## Calculated maximum atomic spin moment and maximum gap near the Fermi level of point defects in crystals that contain sulfur

The table below gives the calculated maximum atomic spin moment and maximum gap near the Fermi level of 17 point defects in crystals that contain sulfur, obtained with PBE+D3(BJ) in GPAW.

| crystal | crystal structure | defect | max. spin moment of an atom (μB) | max. gap near the Fermi level (eV) |
|---|---|---|---|---|
| Mo4TeSe3S4 | P3m1 | Se vacancy (site 1 of 3), cell of 35 atoms | 0.000 | 0.4 |
| SiS2 | Ibam | P-doped, cell of 36 atoms | 0.266 | 1.7 |
| BiSBr | Pnma | 12.5% Te | 0.306 | 1.0 |
| Al2SeS | R3m | Al vacancy (next to 1 Al and 3 Se), cell of 27 atoms | 0.032 | 1.6 |
| SbSBr | Pnma | Sb vacancy, cell of 23 atoms | 0.140 | 0.8 |
| GaS | P6_3/mmc | S-on-Ga antisite, cell of 32 atoms | 0.279 | 1.0 |
| Mo4Se7S | Pm | Se-on-Mo antisite (site 1 of 4), cell of 24 atoms | 0.004 | 0.5 |
| ZnPS3 | C2/m | Zn-on-P antisite, cell of 30 atoms | 0.112 | 0.9 |
| NbS2Cl2 | C2/m | Nb interstitial, cell of 31 atoms | 0.620 | 0.5 |
| BiSCl | Pnma | Bi vacancy, cell of 23 atoms | 0.133 | 0.8 |
| Sb2SeSI2 | Pmn2_1 | S-on-Sb antisite (3-fold site), cell of 24 atoms | 0.202 | 0.5 |
| Al8Se7S | P3m1 | As-doped, cell of 64 atoms | 0.131 | 0.7 |
| SnS2 | CdI2 type | Sn vacancy, cell of 26 atoms | 0.264 | 0.4 |
| Ga6In2Se5S3 | P3m1 | In-on-S antisite (site 2 of 3), cell of 48 atoms | 0.086 | 0.2 |
| HfS3 | P2_1/m | V-doped, +1.5% biaxial strain in the (001) plane, cell of 32 atoms | 1.017 | 0.7 |
| Sn2SeS3 | Pm | Sn vacancy (next to 5 S and 1 Se), cell of 23 atoms | 0.262 | 0.2 |
| AlPS4 | P222 | P vacancy (site 2 of 2), cell of 23 atoms | 0.097 | 1.6 |

V-doped HfS3 has the largest maximum atomic spin moment in the table (1.017 μB), and the Se vacancy in Mo4TeSe3S4 the smallest maximum atomic spin moment (0.000 μB). We see no obvious link between maximum gap near the Fermi level and maximum atomic spin moment in this set. The mean maximum atomic spin moment is 0.102 μB for the 7 crystals that contain selenium and 0.323 μB for the others.